We calculated band gap and effective electron mass for 6 single layers with WC, using FLEUR, and put the results in the table below. The geometries come from an earlier relaxation with r2SCAN.

```
crystal  band gap (eV)  electron mass (mₑ)
MgI2               3.6                0.39
Hf2SeS3            0.9                0.39
In2BrCl            2.4                0.34
PbS                1.6                0.16
PbSe               1.3                0.12
HfBr2              0.8                0.39
```

There's no obvious trend connecting band gap with effective electron mass in these data.